**Density and volume per atom of crystals of three elements: calculated values**

The following table presents the density and volume per atom of 7 crystals of three elements, as calculated with GFN1-xTB using tblite 0.8.0. The mean atomic mass requires no calculation of the crystal, since it is fixed by the chemical formula.

```
crystal         density (g/cm³)  volume per atom (Å³)  mean atomic mass (u)
Ti2CN (R-3m)                5.3                 9.525                  30.4
Ga5InAs6 (Cm)               5.2                24.172                  76.1
Ga5SbP4 (R3m)               4.2                23.693                  59.4
Ga4AsP3 (Cm)                4.1                22.808                  55.8
Ga4AsP3 (Pmm2)              4.1                22.818                  55.8
AlB3N4 (P3m1)               3.3                 7.237                  14.4
B4PN3 (P3m1)                3.3                 7.333                  14.5
```

Among the crystals in the table, Ga5InAs6 has the largest volume per atom, at 24.172 Å³, and AlB3N4 has the smallest volume per atom, at 7.237 Å³. A larger volume per atom is, for the most part, accompanied by a higher mean atomic mass.